**Crystals of three elements: calculated elastic constant C11 and longitudinal speed of sound**

The values in the table below are the elastic constant C11 and longitudinal speed of sound of 11 crystals of three elements, calculated with MACE-MPA-0 using MACE.

```
crystal	C11 (GPa)	longitudinal speed of sound (km/s)
TiGeO3 (cubic perovskite)	271.94	7.1
Zr2HfN3 (I4/mmm)	422.93	6.8
Si6GeSn (R3m)	131.32	6.2
Sc3In2N5 (R3m)	195.36	6.1
KAsO2 (R-3m)	166.91	5.8
Ta2VN3 (P-6)	329.50	5.3
SrAgO2 (P4/mmm)	214.24	4.7
Y2Mg3As4 (P-43m)	78.06	4.5
NiCu2Ag (P-3m1)	184.16	4.3
Sn4Se3S5 (R3m)	69.16	3.7
Ca2LiTl (Heusler)	37.81	3.4
```

The highest longitudinal speed of sound belongs to TiGeO3 and the lowest longitudinal speed of sound belongs to Ca2LiTl, with values of 7.1 km/s and 3.4 km/s. The elastic constant C11 and the longitudinal speed of sound broadly go together here, so that a higher elastic constant C11 usually comes with a higher longitudinal speed of sound. Not every pair fits, though. SrAgO2 has an elastic constant C11 of 214.24 GPa and Si6GeSn one of 131.32 GPa, so SrAgO2 is the one with the higher elastic constant C11, and still its longitudinal speed of sound of 4.7 km/s is lower than the 6.2 km/s of Si6GeSn.